For 7 crystals of three elements, the Debye temperature, maximum zone-centre phonon frequency without LO shift and formation energy given below were obtained from WC calculations performed with SIESTA 5.4.2.

```
crystal            elastic Debye temperature (K)  max. phonon at Γ, no LO shift (cm⁻¹)  formation energy (eV/atom)
Cs2IBr (Heusler)                          120.38                                  75.1                      -2.024
BaAu2Se2 (I4/mmm)                         162.20                                 157.9                      -0.739
LiAg2Br3 (Cmmm)                           177.19                                 214.7                      -0.847
Li2PbO2 (C2/c)                            199.32                                 753.1                      -1.494
Ta2Al3Co (R-3m)                           477.29                                 563.1                      -0.401
CaAl2C2 (P2/m)                            618.94                                 872.9                       0.163
NbAlO4 (P2/c)                             664.07                                 835.2                      -2.919
```

- Of all entries, NbAlO4 shows the highest Debye temperature, 664.07 K, and Cs2IBr the lowest, 120.38 K.
- For most of the crystals, a higher Debye temperature goes together with a higher maximum zone-centre phonon frequency without LO shift.
- An exception is Ta2Al3Co: its Debye temperature (477.29 K) is higher than that of Li2PbO2 (199.32 K), yet its maximum zone-centre phonon frequency without LO shift (563.1 cm⁻¹) is lower than that of Li2PbO2 (753.1 cm⁻¹).
- Those 3 crystals that contain aluminium show a mean Debye temperature of 586.77 K, whereas the others show 164.77 K.